**Computed change in volume per atom and distance to the site's neighbours for point defects in crystals that contain titanium**

For 8 point defects in crystals that contain titanium, the change in volume per atom and distance to the site's neighbours were obtained from PBEsol calculations in Quantum ESPRESSO and are collected in the following table.

```
crystal     crystal structure                     defect  change in volume (%)  mean distance to neighbours (Å)
TiMoC2                   R-3m  B-doped, cell of 28 atoms                  0.64                           2.1909
TiTa7Al2C6               P3m1                    5.56% N                 -0.09                           2.1904
TiO2                     Pnma                    12.5% F                  3.44                           2.0255
Ti                     P6/mmm                   11.1% Sc                  3.21                           2.8898
Ti4AlN3              P6_3/mmc                   5.56% Cl                  2.49                           2.3765
Ti2TaNbRu4             P4/mmm                   12.5% Hf                  0.99                           2.7260
TiN                 rock salt                     25% Zr                  7.98                           2.1568
TiNbN2                   P3m1                    5.56% C                  1.05                           2.0600
```

The largest distance to the site's neighbours in the table is found for Ti with 11.1% Sc (2.8898 Å), and the smallest for TiO2 with 12.5% F (2.0255 Å). When the distance to the site's neighbours is compared with the change in volume per atom, no clear pattern emerges.